For 7 crystals of space group P-3m1, the minimum direct gaps were calculated with r2SCAN+D3(BJ) in VASP and are given in the table. The geometries come from a prior relaxation with PBE+D3(BJ). The mean atomic mass column follows directly from each formula.

| crystal | mean atomic mass (u) | minimum direct gap (eV) |
|---|---|---|
| GeSn3Se8 | 88 | 0.6 |
| GaInSe2 | 86 | 0.9 |
| La2SeS2 | 84 | 2.3 |
| In2S3 | 65 | 1.4 |
| GaInS2 | 62 | 1.4 |
| CdH2O2 | 29 | 2.6 |
| AlBN2 | 16 | 2.7 |

Minimum direct gap ranges from 0.6 eV for GeSn3Se8 to 2.7 eV for AlBN2. As a rule, a larger minimum direct gap goes with a lower mean atomic mass, though not in every case. La2SeS2 goes against this: its minimum direct gap is larger than that of GaInS2 (2.3 eV against 1.4 eV), yet its mean atomic mass is higher (84 u against 62 u).